# Calculated shear modulus, elastic constant C11 and elastic constant C44 of crystals of space group P-3m1

For 9 crystals of space group P-3m1, the table gives the shear modulus, elastic constant C11 and elastic constant C44 obtained from PBEsol calculations in VASP 6.6.1.

\begin{tabular}{lrrr}
\hline
crystal & shear modulus (GPa) & C11 (GPa) & C44 (GPa) \\
\hline
WMo3N4 & 230.46 & 659.01 & 233.5 \\
PdRu & 94.36 & 440.63 & 60.0 \\
BaZrP2O8 & 41.23 & 161.57 & 43.3 \\
CdAg2Au & 28.91 & 156.45 & 27.3 \\
Si2Sn & 41.93 & 125.78 & 39.1 \\
GeSn2S3 & 38.28 & 112.23 & 58.9 \\
Mg3As2 & 25.90 & 101.77 & 27.1 \\
Pb3SeS2 & 32.06 & 98.83 & 49.9 \\
CsRbCl2 & 6.89 & 20.78 & 10.0 \\
\hline
\end{tabular}

The shear modulus ranges from 6.89 GPa for CsRbCl2 to 230.46 GPa for WMo3N4. Crystals with a higher elastic constant C44 mostly have a higher shear modulus as well. An exception is GeSn2S3 against Si2Sn: GeSn2S3 has the higher elastic constant C44 of the two (58.9 GPa against 39.1 GPa), yet its shear modulus of 38.28 GPa is lower than that of Si2Sn (41.93 GPa).